This memo covers 10 crystals of space group P-3m1 that contain nitrogen. Their lattice parameter a, minimum direct gap and density come from PBEsol calculations run in the unnamed code and are given in the table that follows.

| crystal | a (Å) | minimum direct gap (eV) | density (g/cm³) |
|---|---|---|---|
| MgBe2N2 | 2.938 | 5.0 | 3.1 |
| Y2CN2O2 | 3.687 | 3.9 | 4.3 |
| Al2InN3 | 3.003 | 2.9 | 6.0 |
| CaMg2N2 | 3.526 | 2.1 | 3.0 |
| InAlN2 | 3.563 | 1.5 | 5.6 |
| Sc5InN6 | 3.188 | 1.2 | 5.2 |
| Sc5GaN6 | 3.142 | 1.2 | 4.8 |
| GaInN2 | 3.581 | 0.8 | 6.8 |
| Hf2GeN4 | 3.514 | 0.6 | 8.6 |
| MgZn2N2 | 3.306 | 0.3 | 5.6 |

Knowing the lattice parameter a of a crystal in this set does not tell you much about its minimum direct gap. The largest lattice parameter a in the table belongs to Y2CN2O2, and the smallest lattice parameter a belongs to MgBe2N2.